**Computed minimum optical phonon frequency and formation energy across crystals that contain tellurium**

We report the minimum optical phonon frequency and formation energy of 12 crystals that contain tellurium. The values were obtained from PBEsol calculations in SIESTA.

| crystal | structure | min. optical phonon at Γ (cm⁻¹) | formation energy (eV/atom) |
|---|---|---|---|
| GaAuTe2 | I4/mcm | -62.6 | 0.12 |
| TlAuTe2 | I-4m2 | 35.5 | 0.08 |
| GeBiAsTe4 | I-4m2 | -112.1 | 0.04 |
| NaCuHgTe2 | P-4m2 | 18.8 | -0.14 |
| CdHg4Te4Se | I-4 | 29.9 | -0.19 |
| Hg4TeS3 | P3m1 | 16.1 | -0.24 |
| Zn3Te2Se | P3m1 | 34.6 | -0.34 |
| Li2GaPTe | P4/mmm | 34.1 | -0.48 |
| Zn3CdTeS3 | P3m1 | 34.6 | -0.59 |
| KLiTe | P4/nmm | 67.9 | -1.13 |
| Mg4TeSe3 | Pm-3m | 51.6 | -1.17 |
| Sr3Te2Se | P-6m2 | 54.5 | -1.87 |

In most cases, the crystals with the higher minimum optical phonon frequency have the lower formation energy. The tendency does not hold for TlAuTe2 and Hg4TeS3. Although TlAuTe2 has a higher minimum optical phonon frequency, 35.5 cm⁻¹ compared with 16.1 cm⁻¹, its formation energy of 0.08 eV/atom is higher than the -0.24 eV/atom of Hg4TeS3. The formation energy is highest for GaAuTe2 and lowest for Sr3Te2Se. In the table, imaginary phonon frequencies are listed as negative values. Their presence means that the structure is unstable in the given arrangement.